Runs with r2SCAN in GPAW 26.7.0 give the formation energies of 14 crystals of four elements shown below. The formula alone fixes the mean atomic mass, so no calculation enters that column.

| crystal | structure | formation energy (eV/atom) | mean atomic mass (u) |
|---|---|---|---|
| MgSnSeC | Amm2 | 0.0111 | 58.50 |
| Cs4PdPtC4 | P-3m1 | −0.1603 | 88.12 |
| AlGaIn8Sb10 | Cm | −0.2457 | 111.64 |
| CdCu2GeSe4 | I-42m | −0.4190 | 78.50 |
| Sc9In2SnB3 | P-3m1 | −0.5865 | 52.36 |
| MgCdHgTe3 | Imm2 | −0.6090 | 120.02 |
| Al2InBN4 | P3m1 | −0.7617 | 29.45 |
| Zn4Si3GeN8 | P-4 | −0.7721 | 33.15 |
| Cs4Au4I3Br9 | Amm2 | −1.1143 | 120.97 |
| RbIn2AgBr8 | P-1 | −1.1791 | 88.52 |
| Y2MgP2Br2 | R3m | −1.5514 | 60.55 |
| SrTiBi2O6 | R32 | −1.9957 | 64.94 |
| K2SnPbF6 | P4/mmm | −2.5362 | 51.81 |
| LaLuY2O6 | Cm | −3.7599 | 58.77 |

Of all entries, LaLuY2O6 shows the lowest formation energy, −3.7599 eV/atom, and MgSnSeC the highest formation energy, 0.0111 eV/atom. Knowing the mean atomic mass of a crystal here says little about its formation energy. The formation energy of Sc9In2SnB3, −0.5865 eV/atom, differs clearly from that of K2SnPbF6, −2.5362 eV/atom, although their mean atomic masses are close (52.36 u and 51.81 u).